**Calculated values of longitudinal speed of sound, maximum zone-centre phonon frequency without LO shift, Young's modulus and density: crystals that contain niobium**

The table lists the longitudinal speed of sound, maximum zone-centre phonon frequency without LO shift, Young's modulus and density of 12 crystals that contain niobium, calculated with PET-MAD-S 1.6 in UPET.

```
crystal	structure	longitudinal speed of sound (km/s)	max. phonon at Γ, no LO shift (cm⁻¹)	Young's modulus (GPa)	density (g/cm³)
Ti2NbCN2	Imm2	8.57	623	369.05	6.178
NbP	I4_1md	6.82	359	245.99	6.436
NbGe2	I4/mmm	6.18	208	299.26	8.132
Nb3WSi2	C2	6.03	424	282.49	9.108
NbAlRu2	Heusler	6.29	291	288.78	9.159
TaNbSiGe	Pmmm	5.06	345	165.16	9.479
TaNb2VN4	Pmm2	7.89	761	529.94	9.513
NbMo3	Cmmm	5.33	223	214.61	9.707
TaNbSbAs	Cm	4.98	264	200.86	10.105
TaNbC2	C2/m	6.14	616	338.05	11.030
NbWMo2	Cmm2	4.99	219	226.83	11.904
HfTa2NbN4	Cmmm	5.38	548	241.81	13.126
```

- Where the longitudinal speed of sound is higher, the Young's modulus is usually higher too, although the relation is not strict.
- Compare NbP and TaNbC2: the longitudinal speed of sound is higher for NbP (6.82 km/s as opposed to 6.14 km/s), yet the Young's modulus of NbP is lower, at 245.99 GPa against 338.05 GPa.
- Averaged over the 3 crystals that contain nitrogen, the Young's modulus is 380.27 GPa, compared with 251.34 GPa for the others.
- The highest Young's modulus here belongs to TaNb2VN4 (529.94 GPa), and the lowest to TaNbSiGe (165.16 GPa).